**Values of band gap, electron affinity, surface energy and mean nearest-neighbour distance for films that contain phosphorus**

Calculations with r2SCAN in VASP 6.6.1 yield the band gap, electron affinity, surface energy and mean nearest-neighbour distance of the 11 films that contain phosphorus in the table.

| crystal | crystal structure | film | band gap (eV) | electron affinity (eV) | surface energy (J/m²) | mean nearest-neighbour distance (Å) |
|---|---|---|---|---|---|---|
| Al2GaInSb2P2(010) | Cm | 4.1 Å | 1.90 | 3.623 | 0.42 | 2.402 |
| BaCd2P2(10-11) | P-3m1 | 10.3 Å | 1.40 | 2.353 | 0.43 | 2.742 |
| In2AsP(11-20) | P3m1 | 4.2 Å | 2.18 | 3.487 | 0.49 | 2.515 |
| In5As4P(100) | I-4m2 | 4.3 Å | 1.84 | 3.507 | 0.49 | 2.563 |
| KZnP(11-20) | P6_3/mmc | 4.0 Å | 1.78 | 1.429 | 0.53 | 2.544 |
| Al3Ga2Sb4P(11-20) | R3m | 8.5 Å | 1.03 | 4.045 | 0.58 | 2.556 |
| InP(11-20) | wurtzite | 8.3 Å | 1.86 | 3.756 | 0.64 | 2.517 |
| Al2BAsP2(100) | I-4m2 | 3.6 Å | 1.93 | 3.416 | 0.65 | 2.102 |
| Al4AsP3(010) | Cm | 3.9 Å | 2.58 | 3.630 | 0.79 | 2.297 |
| Al4PN3(11-20) | P3m1 | 4.9 Å | 1.87 | 3.376 | 1.36 | 1.887 |
| BP(110) | zinc blende | 6.4 Å | 0.88 | 5.087 | 2.08 | 1.910 |

Where the mean nearest-neighbour distance is larger, the surface energy is mostly lower. The tendency does not hold for Al3Ga2Sb4P(11-20) and Al2GaInSb2P2(010): the mean nearest-neighbour distance of Al3Ga2Sb4P(11-20) is larger (2.556 Å against 2.402 Å), but its surface energy, 0.58 J/m², is higher than that of Al2GaInSb2P2(010), 0.42 J/m².